Below are 11 point defects in crystals that contain niobium with their distance to the site's neighbours and change in volume per atom, as calculated using VASP with PBE.

| crystal | crystal structure | defect | mean distance to neighbours (Å) | change in volume (%) |
|---|---|---|---|---|
| NbMoN2 | P3m1 | 25% Se | 2.671 | 14.756 |
| LiNbS2 | P6_3/mmc | 25% Br | 2.836 | 5.916 |
| TaNbCN | P3m1 | 25% F, −2.4% biaxial strain in the (0001) plane | 2.440 | 2.217 |
| Nb2BiSbS4 | P-3m1 | Br-doped, cell of 32 atoms | 2.659 | 1.270 |
| TaNb6N7 | P-6m2 | 4.76% F | 2.341 | 0.835 |
| TiNb2Mo5 | Cm | 5% Ta, −2.4% biaxial strain in the (001) plane | 2.943 | 0.370 |
| Hf2TiNbN4 | P2/m | Zr-doped, cell of 32 atoms | 2.240 | 0.232 |
| NbN | Amm2 | 6.25% Ta, −1.2% biaxial strain in the (10-10) plane | 2.211 | −0.011 |
| Nb3AlC2 | P6_3/mmc | 25% Ga | 2.990 | −0.109 |
| Nb3Pb | Pm-3n | 25% In | 2.966 | −0.639 |
| ZrHfNb2O8 | P-4m2 | 6.25% H | 2.051 | −1.341 |

Sorting by change in volume per atom does not bring the distances to the site's neighbours into any recognisable pattern. Change in volume per atom ranges from −1.341 % for ZrHfNb2O8 with 6.25% H up to 14.756 % for NbMoN2 with 25% Se.